Crystals that contain carbon: c-axis thermal expansion coefficient at 300 K, Debye temperature and heat capacity at 300 K

The following table gives c-axis thermal expansion coefficient at 300 K, Debye temperature and heat capacity at 300 K for 6 crystals that contain carbon. These are calculated values, obtained with UPET at the PET-OMAD-S level.

| crystal | c-axis thermal expansion coefficient at 300 K (×10⁻⁶/K) | elastic Debye temperature (K) | isobaric heat capacity at 300 K (J/(K·mol of atoms)) |
|---|---|---|---|
| Ta2C (CdI2 type) | 4 | 374.21 | 20 |
| TaC (WC type) | 8 | 446.27 | 20 |
| Ta3NbC4 (P4/mmm) | 7 | 509.26 | 19 |
| Hf2CN (P4/mmm) | 6 | 515.24 | 19 |
| V2C (CdI2 type) | 3 | 587.29 | 18 |
| HfTiCN (P4/mmm) | 7 | 634.37 | 19 |

At the top of the range for Debye temperature is HfTiCN, with 634.37 K. At the bottom is Ta2C, with 374.21 K. There is a general tendency for the heat capacity at 300 K to be lower where the Debye temperature is higher. This does not hold for every pair. HfTiCN has the higher Debye temperature (634.37 K against 587.29 K for V2C), yet its heat capacity at 300 K is higher: 19 J/(K·mol of atoms) against 18 J/(K·mol of atoms).